# Computed band gaps of selected crystals that contain oxygen

The band gaps of 14 crystals that contain oxygen were computed with VASP 6.6.1, using optB86b-vdW+U, and are shown in the following table. All structures come from a preceding relaxation carried out with PBE. The mean atomic mass is given by the formula of each crystal and was not computed.

| crystal | mean atomic mass (u) | band gap (eV) |
|---|---|---|
| KNiP3O9 (R3) | 23.9 | 4.5 |
| BAsO4 (I-4) | 25.0 | 4.4 |
| YTaO4 (P-4m2) | 55.6 | 2.4 |
| RbNiP3O9 (R3) | 27.2 | 4.5 |
| TiNbO4 (I-4m2) | 34.1 | 0.0 |
| LuTaO4 (P-4m2) | 70.0 | 2.5 |
| SrCrO3 (cubic perovskite) | 37.5 | 0.0 |
| SrVO3 (cubic perovskite) | 37.3 | 0.0 |
| SiGe3O8 (C2/m) | 31.2 | 1.9 |
| Zr2HfTiO8 (Amm2) | 44.7 | 3.2 |
| HfZn2SnO6 (R3) | 52.4 | 2.7 |
| TaNbO5 (Pmc2_1) | 50.6 | 2.8 |
| SrTiO3 (cubic perovskite) | 36.7 | 2.4 |
| Sr2ZrMnO6 (P4/mmm) | 41.7 | 0.0 |

The mean band gap is 0.6 eV for the 4 crystals that contain strontium and 2.9 eV for all others. We see no clear connection between the band gap and the mean atomic mass of these crystals. Keep in mind that such calculations cannot tell us whether every one of these crystals can actually be made. Some are known only on paper.